We report calculated formation energy, lattice parameter a, minimum optical phonon frequency and density for 7 crystals of space group I4/mmm that contain arsenic. Calculations used SevenNet-l3i5 in SevenNet.

| crystal | formation energy (eV/atom) | a (Å) | min. optical phonon at Γ (cm⁻¹) | density (g/cm³) |
|---|---|---|---|---|
| BaMgAs | -0.4211 | 5.1478 | -98.49 | 3.920 |
| BaMo2As2 | -0.5524 | 4.0530 | 60.17 | 6.873 |
| BaYAs | -0.6717 | 4.4441 | -42.01 | 5.697 |
| BaCaAs | -0.7871 | 4.8525 | -40.78 | 4.180 |
| BaSrAs | -0.8263 | 4.9303 | 15.19 | 4.639 |
| Sr4As2O | -1.6216 | 4.8844 | -39.81 | 4.352 |
| La2AsO2 | -2.7117 | 3.9321 | 84.05 | 6.065 |

Crystals with a higher minimum optical phonon frequency tend to have a higher density. For Sr4As2O and BaYAs the trend does not hold: Sr4As2O has the higher minimum optical phonon frequency (-39.81 cm⁻¹, -42.01 cm⁻¹ for BaYAs), and its density of 4.352 g/cm³ is lower than the 5.697 g/cm³ of BaYAs. Along the series BaMgAs -98.49 cm⁻¹, BaCaAs -40.78 cm⁻¹, BaSrAs 15.19 cm⁻¹, the minimum optical phonon frequency increases at each step down the group. La2AsO2 has the highest minimum optical phonon frequency in the table (84.05 cm⁻¹), and BaMgAs has the lowest minimum optical phonon frequency (-98.49 cm⁻¹). Where the table lists a negative phonon frequency, that frequency is imaginary. Such a mode implies that this form of the structure is not stable.